The following values are calculated, not measured: formation energy and elastic constant C13 for 11 crystals that contain nitrogen, obtained with SevenNet-l3i5 in SevenNet.

| crystal | formation energy (eV/atom) | C13 (GPa) |
|---|---|---|
| ZrMoN2 (R-3m) | -0.8879 | 225 |
| Al2GaAsN4 (P-42m) | -0.5231 | 122 |
| CrMo3C2N2 (P-6m2) | -0.2192 | 233 |
| ZnSiN2 (R-3m) | -0.3439 | 122 |
| YSc2GaN4 (I4/mmm) | -1.3514 | 128 |
| HfNb2V2N5 (I4mm) | -1.1048 | 170 |
| Ti4VCN4 (R3m) | -1.4443 | 209 |
| MnAg2N2 (P-3m1) | 0.3008 | 54 |
| Hf2SN2 (P6_3/mmc) | -1.8162 | 102 |
| Al2Ga4P3N3 (P3m1) | -0.3500 | 70 |
| ZrWMo2N4 (P-3m1) | -0.5649 | 346 |

Of the crystals listed, MnAg2N2 has the highest formation energy, at 0.3008 eV/atom, while Hf2SN2 has the lowest, at -1.8162 eV/atom. Comparing the elastic constant C13 with the formation energy across the table, no consistent relation emerges.